The table below lists the formation energy, volume per atom and density of 13 crystals that contain antimony, as calculated with PBEsol in the unnamed plane-wave code. The calculations say nothing about whether all of these crystals can be prepared, and some of them have so far existed only on paper.

| crystal | structure | formation energy (eV/atom) | volume per atom (Å³) | density (g/cm³) |
|---|---|---|---|---|
| NiSbO3 | P4mm | −0.923 | 10.980 | 6.91 |
| TiSb2 | I4/mcm | −0.469 | 20.957 | 7.70 |
| Li3Ag3SbAs | P3m1 | −0.310 | 18.380 | 6.11 |
| LiAuSb | P4/nmm | −0.182 | 21.843 | 8.25 |
| GaInSbAs | Cm | −0.119 | 28.389 | 5.57 |
| GaIn3Sb3P | Pmm2 | −0.088 | 30.642 | 5.49 |
| AlIn4Sb5 | Cm | −0.077 | 33.446 | 5.44 |
| AgSbS | Pnma | −0.068 | 26.086 | 5.55 |
| In2AuSb2 | Aea2 | −0.052 | 24.716 | 9.00 |
| InSbSe4 | Cmmm | −0.044 | 27.495 | 5.56 |
| In3Ag3SnSb | Pmm2 | 0.068 | 22.997 | 8.20 |
| GaIn3Sb3N | Pm | 0.075 | 27.161 | 6.06 |
| Ni4CuSn2Sb | I4/mmm | 0.208 | 16.125 | 8.46 |

The extremes of the volume per atom in this set are AlIn4Sb5, at 33.446 Å³, and NiSbO3, at 10.980 Å³, the former being the largest and the latter the smallest. As a rule, those crystals whose density is higher have a volume per atom that is smaller.

An exception is In2AuSb2 compared with NiSbO3. Its density is higher: 9.00 g/cm³ versus 6.91 g/cm³. Its volume per atom is larger: 24.716 Å³ versus 10.980 Å³. The higher density of In2AuSb2 compared with NiSbO3, despite its larger volume per atom, follows from the mean atomic mass, which is 134.03 u for In2AuSb2 and 45.69 u for NiSbO3. Those 7 crystals in the table that contain indium average 27.835 Å³ in volume per atom, while the others average 19.062 Å³.